Calculated distance to the site's neighbours, change in volume per atom and density of states near the Fermi level of point defects in crystals that contain nitrogen

The values in the table are not measured but calculated: distance to the site's neighbours, change in volume per atom and density of states near the Fermi level for 10 point defects in crystals that contain nitrogen, obtained with PBEsol in Quantum ESPRESSO.

```
crystal    crystal structure                                          defect  mean distance to neighbours (Å)  change in volume (%)  DOS within 0.4 eV of the Fermi level (states/eV per atom)
TiN                rock salt                      Ga-doped, cell of 32 atoms                           2.0847                  0.28                                                      0.371
TiWN                    P3m1                      Ta-doped, cell of 27 atoms                           2.1201                  0.57                                                      0.429
ZrTiTaN3                P3m1                      Hf-doped, cell of 24 atoms                           2.1984                  0.83                                                      0.368
TaWCN                   Pmm2  12.5% O, −2% biaxial strain in the (001) plane                           2.2029                 -0.01                                                      0.087
Ti2AlN              P6_3/mmc                       S-doped, cell of 32 atoms                           2.2283                  3.03                                                      0.453
Hf4CN3                  Cmmm                                         16.7% B                           2.2854                  2.45                                                      0.228
Ta3Mo3N4                P4mm                                         6.25% P                           2.3258                  2.27                                                      0.348
VWN2                   P-6m2                                           25% O                           2.3272                  5.30                                                      0.413
Zr5HfN6                P-6m2                                         16.7% B                           2.3369                  3.25                                                      0.367
Al2In2PN3               Pmm2                                        8.33% Ge                           2.3837                  4.62                                                      0.117
```

The largest distance to the site's neighbours in the table is that of Al2In2PN3 with 8.33% Ge, at 2.3837 Å. At the other end stands Ga-doped TiN, with 2.0847 Å. As a rule, the change in volume per atom and the distance to the site's neighbours rise together here, although the rule need not hold for every pair. Check Ta-doped TiWN and TaWCN with 12.5% O for yourself. Ta-doped TiWN has the larger change in volume per atom (0.57 %, against -0.01 % for TaWCN with 12.5% O), yet its distance to the site's neighbours (2.1201 Å) is smaller than that of TaWCN with 12.5% O (2.2029 Å). We see the same departure from the trend for S-doped Ti2AlN and Ta3Mo3N4 with 6.25% P. Although S-doped Ti2AlN has a larger change in volume per atom than Ta3Mo3N4 with 6.25% P (3.03 % versus 2.27 %), its distance to the site's neighbours (2.2283 Å) is smaller than that of Ta3Mo3N4 with 6.25% P (2.3258 Å). The 4 crystals that contain titanium have a mean distance to the site's neighbours of 2.1579 Å. The others have a mean of 2.3103 Å.